**Computed distance to the site's neighbours and change in volume per atom for point defects in crystals that contain gallium**

The table lists the distance to the site's neighbours and change in volume per atom of 14 point defects in crystals that contain gallium, calculated with PET-MAD-S 1.6+D3(BJ) in UPET.

```
crystal       crystal structure                                                                 defect  mean distance to neighbours (Å)  change in volume (%)
AlGa2InAs4                  R3m                                              N-doped, cell of 32 atoms                            2.106                 -3.62
GaIn4Sb3As2                  Cm                                             Zn-doped, cell of 30 atoms                            2.563                 -1.83
Y3Al2GaIn2N8                 Cm                                             Zr-doped, cell of 32 atoms                            2.232                 -1.82
GaBP2                       R3m                                             Si-doped, cell of 28 atoms                            2.205                 -1.10
GaInO3                 P6_3/mmc                                             Ge-doped, cell of 30 atoms                            1.849                 -0.14
Ga2AsP                    P-4m2                                             Si-doped, cell of 32 atoms                            2.348                 -0.13
GaP                        R-3m  Si-doped, +0.75% biaxial strain in the (0001) plane, cell of 28 atoms                            2.331                 -0.03
Al3Ga4P3N4                   Cm                                                                12.5% C                            1.962                  0.53
GaInAs2                     R3m   Sn-doped, +0.8% biaxial strain in the (0001) plane, cell of 28 atoms                            2.661                  0.84
Ga3AlAs4                  P-4m2                        8.33% Sn, +1% biaxial strain in the (001) plane                            2.596                  1.10
Al3GaSb3As                  R3m                                             Pb-doped, cell of 32 atoms                            2.849                  1.92
Ga3As2P                    Imm2                                             Sn-doped, cell of 30 atoms                            2.543                  2.50
Ga2SbP                    P-4m2                                             Te-doped, cell of 32 atoms                            2.741                  2.64
Ga5SbAs4                    R3m                                             Pb-doped, cell of 30 atoms                            2.691                  2.78
```

The distance to the site's neighbours ranges from 1.849 Å for Ge-doped GaInO3 to 2.849 Å for Pb-doped Al3GaSb3As. In general, the change in volume per atom is larger where the distance to the site's neighbours is larger, although the trend is not strict. The tendency does not hold for Zn-doped GaIn4Sb3As2 and Al3Ga4P3N4 with 12.5% C. Although Zn-doped GaIn4Sb3As2 has a larger distance to the site's neighbours (2.563 Å, against 1.962 Å for Al3Ga4P3N4 with 12.5% C), its change in volume per atom of -1.83 % is smaller than the 0.53 % of Al3Ga4P3N4 with 12.5% C. With distance to the site's neighbours values of 2.563 Å and 2.543 Å, Zn-doped GaIn4Sb3As2 and Sn-doped Ga3As2P are close in this respect. Their change in volume per atom, however, is -1.83 % and 2.50 % respectively. Of the crystals listed, 4 contain antimony. Their mean distance to the site's neighbours is 2.711 Å, while that of the others is 2.283 Å.